We have now completed HSE06 calculations in the unnamed code for 12 point defects in crystals that contain tellurium, and the table below gives the resulting outward shift of the neighbours and gap between filled and empty levels for each of them.

| crystal | crystal structure | defect | mean outward shift of neighbours (Å) | gap between filled and empty levels (eV) |
|---|---|---|---|---|
| Pb7TeSeS5 | R3m | Se-on-S antisite (site 3 of 5), cell of 42 atoms | 0.058 | 0.83 |
| Mg3Cd3Te2S4 | Pm | Te vacancy (site 1 of 2), cell of 47 atoms | -0.230 | 2.01 |
| Zn3CdHg3Te7 | R3m | Hg-on-Zn antisite (site 3 of 3), cell of 42 atoms | 0.133 | 0.69 |
| ZnCd4Te4Se | I-4m2 | Te-on-Cd antisite (next to 2 Se and 2 Te), cell of 30 atoms | 0.136 | 0.72 |
| SiTe2 | – | Te vacancy (site 2 of 2), sheet, cell of 23 atoms | -0.018 | 2.20 |
| Zn7Te4S3 | Imm2 | S vacancy (site 1 of 2), cell of 27 atoms | -0.090 | 1.51 |
| Sn3Pb3Te4Se2 | P-1 | Se-on-Sn antisite (site 2 of 2), cell of 36 atoms | 0.070 | 0.49 |
| MgZn6Te2Se5 | R3m | Se vacancy (site 4 of 5), cell of 41 atoms | -0.019 | 1.39 |
| SrRuTeO6 | P312 | O vacancy, cell of 26 atoms | -0.054 | 1.94 |
| Pb6Te2Se3S | C2/m | Se-on-Pb antisite (site 2 of 2), cell of 36 atoms | 0.047 | 0.99 |
| LaBiTeO2 | I4mm | Bi-on-La antisite, cell of 25 atoms | -0.050 | 1.40 |
| MgGaInTe4 | I-4 | Ga-on-In antisite, cell of 35 atoms | -0.155 | 2.16 |

The table suggests that a larger outward shift of the neighbours goes, more often than not, with a smaller gap between filled and empty levels. The comparison between the Te vacancy in SiTe2 and the S vacancy in Zn7Te4S3 runs the other way. Although the outward shift of the neighbours of the Te vacancy in SiTe2 is larger, at -0.018 Å against -0.090 Å, its gap between filled and empty levels is larger, at 2.20 eV against 1.51 eV.

The outward shift of the neighbours ranges from -0.230 Å for the Te vacancy in Mg3Cd3Te2S4 up to 0.136 Å for the Te-on-Cd antisite in ZnCd4Te4Se. Taking the mean outward shift of the neighbours separately, we obtain -0.135 Å for the 3 crystals that contain magnesium and 0.026 Å for all others.